For 6 films with (100) faces, the minimum direct gap, mean nearest-neighbour distance and electron affinity were calculated with r2SCAN, using the unnamed code, and are listed below.

| crystal | crystal structure | film | minimum direct gap (eV) | mean nearest-neighbour distance (Å) | electron affinity (eV) |
|---|---|---|---|---|---|
| Ra4Ba6Sr5S15(100) | – | 11 Å, Ra at the surface | 2.14 | 3.02 | 1.55 |
| NaLuSeS(100) | I4_1md | 11.2 Å | 2.64 | 2.69 | 2.69 |
| Ag2S3(100) | Fdd2 | 15.0 Å | 1.22 | 2.23 | 4.31 |
| ScTaO4(100) | Cmmm | 10.0 Å | 0.69 | 1.93 | 5.97 |
| SrO2(100) | Cmcm | 5.2 Å | 3.00 | 1.82 | 1.19 |
| GaAlN2(100) | P-4m2 | 14.1 Å | 2.74 | 1.88 | 3.27 |

Crystals with a larger electron affinity tend to have a smaller minimum direct gap. GaAlN2(100) and Ra4Ba6Sr5S15(100) depart from this tendency. The electron affinity of GaAlN2(100) is larger (3.27 eV against 1.55 eV), but its minimum direct gap is larger (2.74 eV against 2.14 eV). In the table, the minimum direct gap of SrO2(100) (3.00 eV) is the largest, and that of ScTaO4(100) (0.69 eV) the smallest.